Computed band gap, ionisation energy and electron affinity for films with (11-20) faces

What follows is a table of 15 films with (11-20) faces with their band gap, ionisation energy and electron affinity, each value calculated with PBE0@PBE in GPAW. The geometries come from an earlier relaxation with PBE, not from these calculations.

| crystal | crystal structure | film | band gap (eV) | ionisation energy (eV) | electron affinity (eV) |
|---|---|---|---|---|---|
| LiTaO3(11-20) | R3c | 7.8 Å | 5.57 | 8.6 | 3.0 |
| SrPbCl4(11-20) | – | 8 Å, Pb at the surface | 5.52 | 7.7 | 2.1 |
| MgZnSeS(11-20) | P3m1 | 12.1 Å | 4.05 | 7.1 | 3.1 |
| MgZnTe2(11-20) | P3m1 | 8.9 Å | 3.63 | 6.5 | 2.9 |
| CdPbSeS(11-20) | R3m | 8.5 Å | 3.18 | 6.2 | 3.1 |
| LaLuO3(11-20) | P3m1 | 7.5 Å | 5.08 | 5.9 | 0.8 |
| Ga2AsP(11-20) | R3m | 8.0 Å | 2.49 | 5.9 | 3.4 |
| LaYO3(11-20) | P3m1 | 7.6 Å | 4.99 | 5.8 | 0.8 |
| GaP(11-20) | R-3m | 5.8 Å | 1.37 | 5.7 | 4.3 |
| GeTe(11-20) | R3m | 6.3 Å | 1.67 | 5.6 | 3.9 |
| Pb2SeS(11-20) | R-3m | 8.6 Å | 2.53 | 5.5 | 3.0 |
| HfAlN2F(11-20) | P-6m2 | 6.6 Å | 1.93 | 5.4 | 3.5 |
| InAlSb2(11-20) | R3m | 9.1 Å | 1.98 | 5.4 | 3.4 |
| SrCaTeS(11-20) | R3m | 8.8 Å | 3.49 | 5.3 | 1.8 |
| BiSb(11-20) | R3m | 6.7 Å | 1.07 | 5.0 | 3.9 |

No crystal in the table has a band gap above that of LiTaO3(11-20), which is 5.57 eV, or below that of BiSb(11-20), which is 1.07 eV. The electron affinity tends to move opposite to the band gap, in the sense that crystals whose band gap is larger mostly have a smaller electron affinity. An example that does not follow the pattern is LiTaO3(11-20), whose band gap of 5.57 eV exceeds the 3.49 eV of SrCaTeS(11-20), while the electron affinity of LiTaO3(11-20) (3.0 eV) is larger than that of SrCaTeS(11-20) (1.8 eV). The same happens with SrPbCl4(11-20) and LaYO3(11-20). At 5.52 eV, SrPbCl4(11-20) has a larger band gap than LaYO3(11-20) (4.99 eV), but its electron affinity (2.1 eV) is still larger than that of LaYO3(11-20) (0.8 eV). If you separate out the 3 crystals that contain oxygen, their mean band gap is 5.21 eV, against 2.74 eV for the remaining ones.